### The work function and density of states near the Fermi level of films with (110) faces

Using VASP with PBEsol, the work function and density of states near the Fermi level were calculated for 10 films with (110) faces, and the results are gathered in the table.

```
crystal             crystal structure                     film  work function (eV)  DOS within 0.2 eV of the Fermi level (states/eV per atom)
Ti7Ru14Si5Ge2(110)                  –  15 Å, Ge at the surface               4.393                                                        0.3
ZnAl5Pd6(110)                       –  10 Å, Zn at the surface               4.368                                                        0.3
Zr3Nb2C5(110)                       –   8 Å, Nb at the surface               4.296                                                        0.5
Ni2IrRuSi4(110)                     –   8 Å, Ir at the surface               5.001                                                        0.5
NiPtSi(110)              half-Heusler                    7.7 Å               5.065                                                        0.5
NbO(110)                            –  10 Å, Nb at the surface               3.174                                                        0.6
Fe2CoNi(110)                   P4/mmm                    4.1 Å               4.897                                                        0.8
TiTa2(110)                          –  14 Å, Ti at the surface               4.092                                                        1.5
NiRu(110)                      P4/mmm                    7.2 Å               5.080                                                        1.7
Ni(110)                           fcc                   13.5 Å               4.570                                                        1.7
```

The work function spans from 3.174 eV for NbO(110) up to 5.080 eV for NiRu(110). Within this table, the density of states near the Fermi level and the work function show no clear relation to each other. Taken as a group, the 5 crystals that contain nickel show a mean work function of 4.923 eV. For the remaining crystals the mean is 4.065 eV.